**Overview of the calculated minimum direct gap and mean nearest-neighbour distance of crystals that contain boron**

Calculations with WC in SIESTA were carried out for 8 crystals that contain boron. The resulting minimum direct gap and mean nearest-neighbour distance are summarized in the table.

| crystal | structure | minimum direct gap (eV) | mean nearest-neighbour distance (Å) |
|---|---|---|---|
| BSb | zinc blende | 3.00 | 2.28 |
| BCl3 | P6_3/m | 1.63 | 2.17 |
| B2SbAs | P-4m2 | 0.98 | 2.16 |
| B2SbAs | Cm | 0.66 | 2.13 |
| BAs | wurtzite | 2.23 | 2.07 |
| BP | zinc blende | 3.42 | 1.97 |
| BaZrB2O6 | R-3 | 4.28 | 1.59 |
| BN | zinc blende | 8.83 | 1.57 |

The minimum direct gap is largest for BN (8.83 eV) and smallest for B2SbAs (Cm) (0.66 eV). An inverse relation between minimum direct gap and mean nearest-neighbour distance is seen: the crystals with a larger minimum direct gap mostly show a smaller mean nearest-neighbour distance. Counter to the trend, BSb shows a mean nearest-neighbour distance of 2.28 Å, which is larger than the 2.13 Å found for B2SbAs (Cm), even though BSb has the larger minimum direct gap (3.00 eV against 0.66 eV).